Band gap and ionisation energy of single layers

The table lists band gap and ionisation energy for 6 single layers. All values were calculated with PBE in CP2K 2026.2.

| crystal | band gap (eV) | ionisation energy (eV) |
|---|---|---|
| TiCdCl6 | 2.01 | 7.9 |
| FeCl3 | 0.65 | 7.3 |
| VS2 | 0.00 | 6.1 |
| Ga4SeS5 | 2.13 | 5.9 |
| InCl | 2.77 | 5.2 |
| TaRhSe4 | 0.20 | 5.1 |

The band gap and the ionisation energy show no clear relation in this table. The mean band gap is 1.81 eV among the 3 crystals that contain chlorine. It is 0.78 eV among the others.